## Computed longitudinal speeds of sound of selected crystals that contain tellurium

This table holds calculated longitudinal speeds of sound for 12 crystals that contain tellurium. The calculations were done in UPET at the PET-OMat-S+D3(BJ) level. One column, the mean atomic mass, comes from the formula rather than from the calculations.

| crystal | mean atomic mass (u) | longitudinal speed of sound (km/s) |
|---|---|---|
| BiSb7Te12 (R3m) | 130 | 2.7 |
| ZnTe (wurtzite) | 96 | 3.7 |
| Zn6TeS5 (C2) | 57 | 5.0 |
| Mg3ZnTeSe3 (P1) | 63 | 4.2 |
| Mg3TeSeS (P3m1) | 52 | 4.4 |
| Ga2TeSe2 (P1) | 85 | 3.4 |
| GaAuTe2 (I-42d) | 130 | 3.3 |
| Cd4TeSeS2 (I-42m) | 90 | 3.6 |
| MgMnTe2 (Pmn2_1) | 84 | 3.5 |
| Mg4Te3Se (P3m1) | 70 | 3.8 |
| Hg4TeS3 (P-43m) | 128 | 3.0 |
| LiInTe2 (R3m) | 94 | 2.8 |

There is a tendency for the longitudinal speed of sound to be lower when the mean atomic mass is higher. The tendency does not hold for ZnTe and Ga2TeSe2. With 96 u against 85 u, ZnTe has the higher mean atomic mass, but with 3.7 km/s against 3.4 km/s, its longitudinal speed of sound is higher.

GaAuTe2 and LiInTe2 form a further exception. Of the two, GaAuTe2 has the higher mean atomic mass, 130 u versus 94 u for LiInTe2. Its longitudinal speed of sound, however, is higher: 3.3 km/s for GaAuTe2 and 2.8 km/s for LiInTe2. Of the crystals in the table, Zn6TeS5 has the highest longitudinal speed of sound (5.0 km/s) and BiSb7Te12 the lowest (2.7 km/s).